## Computed values of Young's modulus and transverse speed of sound for crystals that contain cadmium

The following table gives the calculated Young's modulus and transverse speed of sound of 12 crystals that contain cadmium. The calculations were carried out with PBEsol in the unnamed code.

| crystal | Young's modulus (GPa) | transverse speed of sound (km/s) |
|---|---|---|
| In2Cd (antifluorite) | 17.63 | 0.9 |
| MgCdHg3Te5 (Imm2) | 35.75 | 1.4 |
| HgCdSe2 (Cm) | 40.03 | 1.5 |
| AlGa2Cd3Bi3Te3 (Cm) | 47.27 | 1.7 |
| CdPb3Te4 (Pm-3m) | 61.37 | 1.7 |
| Cd2AsP3 (C2) | 66.77 | 2.3 |
| CdPbS2 (C2/m) | 75.07 | 2.0 |
| Cd3Se2S (Immm) | 87.35 | 2.2 |
| Zn5CdO6 (P3m1) | 93.45 | 2.4 |
| SrCd2O3 (Immm) | 101.83 | 2.4 |
| Ti2ZnCdO6 (R3) | 144.38 | 3.1 |
| HfCdO3 (R3c) | 196.78 | 2.9 |

A tendency is seen for the transverse speed of sound to increase with the Young's modulus: crystals with a higher Young's modulus mostly show a higher transverse speed of sound. An exception is provided by CdPbS2 and Cd2AsP3. The Young's modulus is higher for CdPbS2, at 75.07 GPa compared with 66.77 GPa, yet the transverse speed of sound of CdPbS2 is lower, at 2.0 km/s compared with 2.3 km/s. At one end of the range lies HfCdO3, with a Young's modulus of 196.78 GPa, and at the other end lies In2Cd, with a Young's modulus of 17.63 GPa.